### Longitudinal speed of sound, Young's modulus, Poisson's ratio and mean nearest-neighbour distance of crystals of space group Fm-3m

For 11 crystals of space group Fm-3m, the longitudinal speed of sound, Young's modulus, Poisson's ratio and mean nearest-neighbour distance given here were computed at the MACE-MPA-0 level using MACE.

```
crystal     longitudinal speed of sound (km/s)  Young's modulus (GPa)  Poisson's ratio  mean nearest-neighbour distance (Å)
Ca2AlSbO6                                 7.94                  244.1            0.249                                 2.08
Sr2RuSnO6                                 6.24                  180.7            0.292                                 2.18
SrHf2PbO6                                 5.82                  234.8            0.271                                 2.25
RuMo3                                     5.58                  123.5            0.425                                 2.70
Li6FeCl8                                  4.93                   44.4            0.269                                 2.54
BaSrPb2O6                                 4.83                  139.6            0.276                                 2.34
Ba2NaBrO6                                 4.73                  100.0            0.264                                 2.10
Sr6SnPbO2                                 4.17                   83.3            0.197                                 2.80
Ba2ScNbSe6                                3.56                   39.6            0.360                                 2.80
PrCd3                                     3.15                   57.6            0.310                                 3.17
Cs2PbCl6                                  2.12                   12.9            0.254                                 2.86
```

The longitudinal speed of sound is highest for Ca2AlSbO6 and lowest for Cs2PbCl6, with values of 7.94 km/s and 2.12 km/s respectively. Taken as a whole, the entries with a higher Young's modulus also show a higher longitudinal speed of sound in most cases.

The trend does not hold for Ba2NaBrO6 and Li6FeCl8. Although the Young's modulus of Ba2NaBrO6 is higher (100.0 GPa compared with 44.4 GPa), its longitudinal speed of sound of 4.73 km/s is lower than the 4.93 km/s of Li6FeCl8. Averaged over the 6 crystals that contain oxygen, the longitudinal speed of sound is 5.62 km/s. The remaining crystals average 3.87 km/s.